The numbers in this table are calculated, not measured: product of resistivity and mean free path, density of states near the Fermi level and basal-plane Drude plasma energy for 6 crystals of two elements, from PBEsol runs in VASP 6.6.1. Before these calculations, all structures had been relaxed with PBE. The mean atomic mass doesn't depend on the calculations at all. It follows from the formula.

\begin{tabular}{lrrrrr}
\hline
crystal & structure & resistivity × mean free path (×10⁻¹⁶ Ω m²) & mean atomic mass (u) & DOS within 0.2 eV of the Fermi level (states/eV per atom) & basal-plane Drude plasma energy (eV) \\
\hline
NbRh & P4/mmm & 5.81 & 97.9 & 0.8 & 7.409 \\
Pt2Si & I4/mmm & 11.28 & 139.4 & 0.3 & 5.912 \\
HfH2 & I4/mmm & 18.96 & 60.2 & 0.2 & 3.884 \\
NbIr & P4/mmm & 5.92 & 142.6 & 0.8 & 7.734 \\
TiH2 & I4/mmm & 15.09 & 16.6 & 0.4 & 2.995 \\
ZrH2 & I4/mmm & 19.54 & 31.1 & 0.2 & 3.555 \\
\hline
\end{tabular}

In most cases the crystal with the larger product of resistivity and mean free path has the lower density of states near the Fermi level. Not every pair follows it. For TiH2 the product of resistivity and mean free path is 15.09 ×10⁻¹⁶ Ω m² and for Pt2Si it is 11.28 ×10⁻¹⁶ Ω m², but the density of states near the Fermi level of TiH2 (0.4 states/eV per atom) is higher than that of Pt2Si (0.3 states/eV per atom).